We calculated the formation energies of 7 crystals that contain hafnium with PBEsol, using Quantum ESPRESSO. The results are shown in the table below. The mean atomic mass in the table comes from the formula of each crystal, not from the calculations. These results say nothing about whether each crystal can be made in practice. A few of them exist only on paper.

| crystal | formation energy (eV/atom) | mean atomic mass (u) |
|---|---|---|
| HfTaNb5N7 (Cm) | -1.317 | 65.86 |
| ZrHf2NbO8 (R3m) | -3.259 | 55.76 |
| HfTiMo2O8 (P2/m) | -2.546 | 45.52 |
| HfPdSi (Pnma) | -1.030 | 104.33 |
| Hf2TiCN2 (P3m1) | -1.644 | 74.15 |
| Zr3Hf3C5N (P31m) | -0.974 | 73.60 |
| ZrHfW2N4 (P-6m2) | -1.093 | 86.68 |

The formation energy spans a range from -3.259 eV/atom for ZrHf2NbO8 up to -0.974 eV/atom for Zr3Hf3C5N. These are the lowest and highest values in the table. Comparing any two crystals in the table, the one with the higher formation energy will usually have the higher mean atomic mass too. This is a general pattern rather than a rule without exceptions. Zr3Hf3C5N does not follow this pattern. Its formation energy of -0.974 eV/atom is higher than the -1.093 eV/atom of ZrHfW2N4, yet its mean atomic mass, 73.60 u, is lower than that of ZrHfW2N4 (86.68 u). On average, the formation energy is -1.257 eV/atom for the 4 crystals that contain nitrogen and -2.278 eV/atom for all the others.